# Table of band gaps for crystals that contain arsenic

The table below lists the band gaps of 12 crystals that contain arsenic, which I calculated with LDA in CP2K 2026.2. The crystal structures were relaxed beforehand with HSE06. I derived the mean atomic mass from each formula. It is not an output of the calculations.

| crystal | mean atomic mass (u) | band gap (eV) |
|---|---|---|
| Al3AgAsPTe2 (I2_12_12_1) | 68.7 | 0.663 |
| Al6Ag2AsP3Te4 (Fmm2) | 66.0 | 0.571 |
| MgSiSbAs (I2_12_12_1) | 62.3 | 0.731 |
| MgSiSbAs (P-4) | 62.3 | 1.052 |
| Ga2AsP (P2_1/m) | 61.3 | 0.360 |
| AlGa3As2P2 (P-1) | 56.0 | 0.399 |
| MgSiAs2 (I-42d) | 50.6 | 1.435 |
| Al2B4Sb2As3P (Cm) | 49.7 | 0.532 |
| Al5Ga3As4P4 (Cm) | 48.0 | 0.424 |
| Al3GaAs2P2 (P-1) | 45.3 | 0.432 |
| Al2AsP (P2_1/m) | 40.0 | 0.449 |
| Sc6AsN5 (P31m) | 34.6 | 1.700 |

- Sc6AsN5 has the largest band gap in the table, at 1.700 eV, and Ga2AsP the smallest band gap, at 0.360 eV.
- Knowing the band gap of a crystal in this set tells me little about its mean atomic mass.
- Averaged over the 8 crystals that contain phosphorus, the band gap is 0.479 eV, against 1.230 eV for the rest.